## Computed density and mean nearest-neighbour distance, crystals that contain rubidium

For each of 11 crystals that contain rubidium, the file records the density and mean nearest-neighbour distance as calculated with MACE-MPA-0 using MACE.

```json
[
  {"crystal": "Rb3PtO2", "structure": "P4_2/mnm", "density (g/cm³)": 5.17, "mean nearest-neighbour distance (Å)": 2.4023},
  {"crystal": "RbLaTiO4", "structure": "I4mm", "density (g/cm³)": 4.70, "mean nearest-neighbour distance (Å)": 2.2020},
  {"crystal": "Rb2CdSe2O6", "structure": "R-3m", "density (g/cm³)": 4.47, "mean nearest-neighbour distance (Å)": 2.0300},
  {"crystal": "RbTiCuN2", "structure": "P-4m2", "density (g/cm³)": 4.36, "mean nearest-neighbour distance (Å)": 2.2149},
  {"crystal": "RbTiCuPN", "structure": "Pmm2", "density (g/cm³)": 3.86, "mean nearest-neighbour distance (Å)": 2.2927},
  {"crystal": "Rb3Sb", "structure": "Fm-3m", "density (g/cm³)": 3.67, "mean nearest-neighbour distance (Å)": 3.8164},
  {"crystal": "RbKSeBr6", "structure": "P4_2/mmc", "density (g/cm³)": 3.58, "mean nearest-neighbour distance (Å)": 2.8785},
  {"crystal": "CsRbAgSbCl6", "structure": "F-43m", "density (g/cm³)": 3.44, "mean nearest-neighbour distance (Å)": 2.9152},
  {"crystal": "RbYSO", "structure": "Pmm2", "density (g/cm³)": 3.25, "mean nearest-neighbour distance (Å)": 2.4581},
  {"crystal": "Rb3K3Ag2O2", "structure": "P-4m2", "density (g/cm³)": 3.14, "mean nearest-neighbour distance (Å)": 2.9446},
  {"crystal": "Rb2S", "structure": "antifluorite", "density (g/cm³)": 2.82, "mean nearest-neighbour distance (Å)": 3.3868}
]
```

Rb3PtO2 has the highest density of all entries, at 5.17 g/cm³. At the other end is Rb2S, with 2.82 g/cm³. There is a broad tendency for a larger mean nearest-neighbour distance to go with a lower density. The trend does not hold for Rb3Sb and RbYSO. Although Rb3Sb has the larger mean nearest-neighbour distance of the two (3.8164 Å versus 2.4581 Å), its density of 3.67 g/cm³ is higher than that of RbYSO (3.25 g/cm³).